# Calculated minimum direct gaps for crystals that contain sulfur

Here we list minimum direct gaps for 12 crystals that contain sulfur. The calculations used HSE06@PBE and were run in GPAW. Before these calculations, all structures had been relaxed with LDA. The mean atomic mass is given by the formula of each crystal. It is not a result of the calculations.

```
crystal             minimum direct gap (eV)  mean atomic mass (u)
Sn4SeS7 (R3m)                           1.7                  64.9
Cs2Zn2Sb2SeS5 (Cm)                      1.7                  73.3
Mg6ZnCdS8 (Cmmm)                        2.0                  36.3
GaInS3 (Cm)                             2.2                  56.1
Ag3AuS2 (R32)                           2.5                  97.5
ZnIn2S4 (spinel)                        2.6                  60.5
Zn3BeCd4S8 (Pm)                         2.7                  57.0
Zn6SeS5 (P3m1)                          2.9                  52.6
Al2GaInS6 (R3)                          3.0                  43.1
MgZn2S3 (Cc)                            3.9                  41.9
Mg3SeS2 (P-3m1)                         4.1                  36.0
MgS (P6_3mc)                            4.6                  28.2
```

Crystals with a larger minimum direct gap mostly have a lower mean atomic mass. There are exceptions. One exception is Zn3BeCd4S8. It has a larger minimum direct gap than Mg6ZnCdS8 (2.7 eV against 2.0 eV), but its mean atomic mass is higher (57.0 u against 36.3 u).

Ag3AuS2 and Sn4SeS7 also break the trend. Minimum direct gap: 2.5 eV for Ag3AuS2, 1.7 eV for Sn4SeS7. Mean atomic mass: 97.5 u for Ag3AuS2, 64.9 u for Sn4SeS7. So Ag3AuS2 has the larger minimum direct gap but the higher mean atomic mass. Of the crystals listed, 4 contain magnesium. On average their minimum direct gap is 3.6 eV. The other crystals average 2.4 eV.